### Calculated distance to the site's neighbours and change in volume per atom of point defects in crystals that contain aluminium

The distance to the site's neighbours and change in volume per atom in this table belong to 15 point defects in crystals that contain aluminium and result from calculations with MACE-MPA-0+D3(BJ) in MACE 0.3.16.

```
crystal     crystal structure                      defect  mean distance to neighbours (Å)  change in volume (%)
Sc3Al2N5               I4/mmm                    16.7% Ti                           2.1391                 -2.57
YAlGaN3                    Cm                      25% Zr                           2.1392                 -1.41
Al2Ga3InP6               Pmm2                     8.33% S                           2.4439                 -0.20
Al4GaSb5                  R3m  Zn-doped, cell of 40 atoms                           2.6242                 -0.04
Sc2AlInN4                  Cm                    12.5% Hf                           2.2081                 -0.03
AlGaInP3                 P3m1  Zn-doped, cell of 36 atoms                           2.3998                  0.16
AlGaO3                    R32  Zn-doped, cell of 40 atoms                           2.0819                  0.70
AlGa3O6                    R3  Ge-doped, cell of 40 atoms                           1.9276                  0.84
AlP                  wurtzite                    5.56% Sn                           2.5075                  0.91
Al2AsP                  P-4m2                    12.5% Ge                           2.4418                  1.27
AlGa2As3                 P3m1  Cd-doped, cell of 36 atoms                           2.6024                  1.36
LaY2AlO6                   R3                     16.7% N                           2.2446                  2.00
NbAlO4                   Pnc2  Zn-doped, cell of 24 atoms                           2.1282                  3.35
ScAl2Ga3N6               P31m                    16.7% Pb                           2.2229                  4.10
Al2O3                    R-3c                    16.7% Br                           2.6090                 30.14
```

The distance to the site's neighbours ranges from 1.9276 Å for Ge-doped AlGa3O6 up to 2.6242 Å for Zn-doped Al4GaSb5. The distance to the site's neighbours and the change in volume per atom show no clear relation in this table. A similar distance to the site's neighbours does not guarantee a similar change in volume per atom: Cd-doped AlGa2As3 and Al2O3 with 16.7% Br have 2.6024 Å and 2.6090 Å, but 1.36 % and 30.14 %.